This table collects 9 films with (11-20) faces together with their surface energy, ionisation energy and electron affinity. The values come from calculations with PBEsol, run in Quantum ESPRESSO.

```
crystal            crystal structure    film  surface energy (J/m²)  ionisation energy (eV)  electron affinity (eV)
AlGaInSb3(11-20)                P3m1   8.9 Å                   0.50                   4.694                   4.008
Ga3Sb2P(11-20)                  P3m1   6.3 Å                   0.58                   4.874                   4.749
In2SbAs(11-20)                  P3m1   8.9 Å                   0.38                   4.927                   3.964
CdHg2Te3(11-20)                 P3m1   9.2 Å                   0.20                   5.005                   4.192
Al3As2P(11-20)                  P3m1   7.9 Å                   0.84                   5.496                   4.391
AgHF2(11-20)                    R-3m   5.6 Å                   0.20                   5.928                   3.918
MgTe(11-20)                 wurtzite   9.1 Å                   0.33                   5.941                   3.259
LiAg2BrCl2(11-20)               P3m1   3.8 Å                   0.13                   6.261                   3.662
BN(11-20)                   wurtzite  10.2 Å                   2.55                   6.741                   2.774
```

The largest electron affinity belongs to Ga3Sb2P(11-20) (4.749 eV), and the smallest to BN(11-20) (2.774 eV). There is a tendency here: a higher ionisation energy usually goes along with a smaller electron affinity. Al3As2P(11-20) and AlGaInSb3(11-20) go against this. With 5.496 eV, Al3As2P(11-20) has the higher ionisation energy (for AlGaInSb3(11-20) it is 4.694 eV), but the electron affinity of Al3As2P(11-20), 4.391 eV, is larger than that of AlGaInSb3(11-20), 4.008 eV. On average, the electron affinity is 4.240 eV for the 3 crystals that contain antimony and 3.699 eV for the remaining ones.